# Calculated values of volume per atom and shortest interatomic distance for crystals that contain calcium

We report the volume per atom and shortest interatomic distance of 10 crystals that contain calcium. Each value was calculated with r2SCAN, as implemented in the unnamed plane-wave code.

```
crystal                    volume per atom (Å³)  shortest distance (Å)
CaPb (P4/mmm)                             29.41                   3.42
CaSe (zinc blende)                        35.27                   2.84
Ca3P2 (P-3m1)                             26.52                   2.80
CaO (rock salt)                           13.78                   2.40
CaSi2 (P-3m1)                             21.43                   2.39
CaHBr (P4/nmm)                            20.18                   2.31
CaO (zinc blende)                         17.71                   2.26
Ba2CaTeO6 (Fm-3m)                         14.87                   1.93
CaTiO3 (cubic perovskite)                 11.43                   1.93
CaAlSiH (P3m1)                            17.44                   1.73
```

Where the volume per atom is larger, the shortest interatomic distance is usually larger too. CaO (zinc blende) departs from this trend. Its volume per atom is larger than that of CaO (rock salt) (17.71 Å³ against 13.78 Å³), yet its shortest interatomic distance is smaller (2.26 Å against 2.40 Å).